### Crystals that contain strontium, Poisson's ratio, elastic constant C11, elastic constant C44 and volume per atom

This table holds calculated Poisson's ratio, elastic constant C11, elastic constant C44 and volume per atom for 7 crystals that contain strontium. The method was PET-OMAD-S+D3(BJ), and the program was UPET.

| crystal | Poisson's ratio | C11 (GPa) | C44 (GPa) | volume per atom (Å³) |
|---|---|---|---|---|
| SrS (rock salt) | 0.25 | 136.4 | 23.59 | 25.61 |
| SrCaAsBr (P4/mmm) | 0.23 | 66.1 | 16.90 | 27.04 |
| SrCaPBr (P4/mmm) | 0.26 | 84.3 | 20.33 | 26.03 |
| SrCl2 (fluorite) | 0.33 | 78.8 | 11.18 | 26.50 |
| SrSnO3 (cubic perovskite) | 0.25 | 319.8 | 82.20 | 13.12 |
| SrSe (rock salt) | 0.26 | 125.5 | 18.94 | 28.53 |
| NaSrIn3P4 (P-43m) | 0.39 | 76.6 | 10.41 | 26.27 |

Crystals with a higher elastic constant C44 mostly have a higher elastic constant C11 as well. The tendency fails for SrCaAsBr and SrCl2: elastic constant C44 16.90 GPa against 11.18 GPa, elastic constant C11 66.1 GPa against 78.8 GPa. The crystal with the higher elastic constant C44, SrCaAsBr, has the lower elastic constant C11. The elastic constant C11 is highest for SrSnO3 and lowest for SrCaAsBr.